Crystals of space group P6_3/m compared by effective electron mass, volume per atom and density

For 6 crystals of space group P6_3/m, the effective electron mass, volume per atom and density were calculated with the unnamed code at the PBE level and are given in the table. The mean atomic mass given in the table is obtained from the formula, not from the calculations.

| crystal | mean atomic mass (u) | electron mass (mₑ) | volume per atom (Å³) | density (g/cm³) |
|---|---|---|---|---|
| Sc2P3H3O9 | 19 | 2.0 | 14.5 | 2.2 |
| Al2P3H3O9 | 17 | 0.9 | 11.8 | 2.4 |
| Ge3N4 | 39 | 0.2 | 12.7 | 5.1 |
| Fe2P3H3O9 | 21 | 3.2 | 13.0 | 2.6 |
| Ga2P3H3O9 | 22 | 0.8 | 12.4 | 3.0 |
| Si3N4 | 20 | 0.5 | 10.6 | 3.1 |

Ge3N4 has the highest density (5.1 g/cm³) and Sc2P3H3O9 the lowest (2.2 g/cm³). There is a tendency for the effective electron mass to be smaller in crystals whose density is higher. This does not hold for Fe2P3H3O9 and Sc2P3H3O9: Fe2P3H3O9 has the higher density of the two, 2.6 g/cm³ compared with 2.2 g/cm³, while its effective electron mass of 3.2 mₑ is larger than the 2.0 mₑ of Sc2P3H3O9.